This entry gives lattice parameter a and band gap for 7 crystals of space group P2. The values come from PBE+D3(BJ) calculations in VASP 6.6.1.

```
crystal,a (Å),band gap (eV)
Ta2AlBiSe8,5.88,0.00
ZrHfBr8,6.52,2.78
HfTiF8,5.08,4.63
VSbBr8,6.42,0.24
TaSbCl8,6.25,2.02
ZrTiCl8,6.06,2.45
ZrHfBr4Cl4,6.34,2.90
```

For lattice parameter a, the top value is 6.52 Å, for ZrHfBr8. The bottom value is 5.08 Å, for HfTiF8. Band gap says little about lattice parameter a in this set. No clear pattern shows. Mean lattice parameter a: 6.43 Å for the 3 crystals that contain bromine, 5.82 Å for the rest.